## Gap between filled and empty levels and defect formation energy of point defects in crystals that contain fluorine

The table lists the gap between filled and empty levels and defect formation energy of 9 point defects in crystals that contain fluorine, calculated with PBEsol in Quantum ESPRESSO.

```
crystal,crystal structure,defect,gap between filled and empty levels (eV),defect formation energy (eV)
CsKH2F4,I422,"Cs-on-K antisite, −1.5% biaxial strain in the (001) plane, cell of 32 atoms",6.64,-0.2
CaBrF,P4/nmm,"O interstitial, cell of 25 atoms",2.44,0.5
RbCdF3,cubic perovskite,"Cd interstitial, cell of 41 atoms",1.88,2.9
LiF,rock salt,"F vacancy, cell of 53 atoms",1.52,1.1
ZrSeF2,P4/mmm,"Zr vacancy, cell of 31 atoms",1.08,4.9
CrF3,R-3c,"Cr interstitial, cell of 33 atoms",0.00,3.3
NiPtF6,R-3,"Pt-on-Ni antisite, cell of 32 atoms",0.00,3.6
CaF2,Pnma,"Ca vacancy, cell of 23 atoms",0.00,1.5
Cs2NaBiF6,P4/mmm,"F vacancy (6-fold site), cell of 29 atoms",0.00,4.9
```

Crystals with a higher defect formation energy tend to have a smaller gap between filled and empty levels, though not in every case. Compared with the Cr interstitial in CrF3, the Zr vacancy in ZrSeF2 has the higher defect formation energy (4.9 eV against 3.3 eV) and still the larger gap between filled and empty levels (1.08 eV against 0.00 eV).

Energies are for neutral defects and refer to the pure elements as the source and sink of atoms.